# Shear modulus and Poisson's ratio of crystals that contain actinium: calculated values

The table below gives the shear modulus and Poisson's ratio of 7 crystals that contain actinium, calculated with r2SCAN in the unnamed plane-wave code.

| crystal | structure | shear modulus (GPa) | Poisson's ratio |
|---|---|---|---|
| Ac2ZnHg | Heusler | 23 | 0.29 |
| Ac2ZnGe | Heusler | 22 | 0.30 |
| Ac2ZnSn | Heusler | 18 | 0.33 |
| AcN | wurtzite | 18 | 0.40 |
| Ac2ZnPb | Heusler | 17 | 0.33 |
| AcLa7 | Fm-3m | 12 | 0.28 |
| Ac3La | Cu3Au type | 10 | 0.31 |

In this table, the Poisson's ratio and the shear modulus do not appear to be related in any clear way. In the table, AcN has the highest Poisson's ratio and AcLa7 the lowest Poisson's ratio, with values of 0.40 and 0.28 respectively.